The table lists 12 gallium-doped crystals with their density of states near the Fermi level and substitution energy. I calculated all values with PBEsol in Quantum ESPRESSO.

```
crystal,crystal structure,defect,DOS within 0.4 eV of the Fermi level (states/eV per atom),substitution energy (eV)
Ti2SiGe,Pmmm,"Ga-doped, cell of 32 atoms",0.6,0.1
YSi2,P6/mmm,"Ga-doped, cell of 24 atoms",0.5,-0.2
Ti4AlAsC2,P-6m2,"Ga-doped, cell of 32 atoms",0.5,-0.2
Hf4Al3,P6/mmm,"Ga-doped, cell of 28 atoms",0.5,-0.2
TiTaAl4,Amm2,"Ga-doped, cell of 36 atoms",0.4,-0.1
Li2InPd,F-43m,"Ga-doped, cell of 32 atoms",0.4,-0.1
ZnAl4Pd,R-3m,"Ga-doped, cell of 24 atoms",0.3,0.0
Al2Ni,I4/mmm,"Ga-doped, cell of 27 atoms",0.3,0.2
Pd2SiGe,Pmc2_1,"Ga-doped, cell of 32 atoms",0.3,-0.3
Cd,hcp,"Ga-doped, cell of 36 atoms",0.2,0.3
CoNiSi4,R-3m,"Ga-doped, cell of 24 atoms",0.2,0.4
WGe2SnO8,Cmm2,"Ga-doped, cell of 24 atoms",0.2,-1.4
```

Across this table, knowing the density of states near the Fermi level says little about the substitution energy. Defect energies are for neutral defects, with atoms exchanged with the pure elements.